Volume per atom and minimum direct gap for crystals of space group R-3m

For 12 crystals of space group R-3m I ran SCAN+rVV10 calculations in VASP 6.6.1. The table shows the resulting volume per atom and minimum direct gap. The mean atomic mass in the table is taken from the formula and is not a calculation result.

```
crystal  volume per atom (Å³)  minimum direct gap (eV)  mean atomic mass (u)
MgCN2                    10.6                     5.08                  16.1
AlAgO2                   10.9                     3.21                  41.7
NaYO2                    13.5                     5.20                  36.0
YCuO2                    15.2                     2.96                  46.1
YAuO2                    16.3                     2.77                  79.5
LaCuO2                   17.8                     2.81                  58.6
AlAgS2                   19.2                     2.60                  49.7
BaCN2                    20.1                     4.04                  44.3
AlAgSe2                  22.7                     1.73                  73.2
HfSe2                    25.7                     1.70                 112.1
Pb2SeS                   27.4                     0.53                 131.4
Bi2Te3                   34.2                     0.27                 160.2
```

I see a tendency for a higher mean atomic mass to come with a larger volume per atom, with a few entries that don't follow it. It doesn't hold for every pair. For YAuO2 I get a mean atomic mass of 79.5 u and a volume per atom of 16.3 Å³, for BaCN2 a mean atomic mass of 44.3 u and a volume per atom of 20.1 Å³, so YAuO2 has the higher mean atomic mass but its volume per atom is smaller. Averaged over the 5 crystals that contain oxygen, the volume per atom is 14.7 Å³. For the rest it is 22.8 Å³.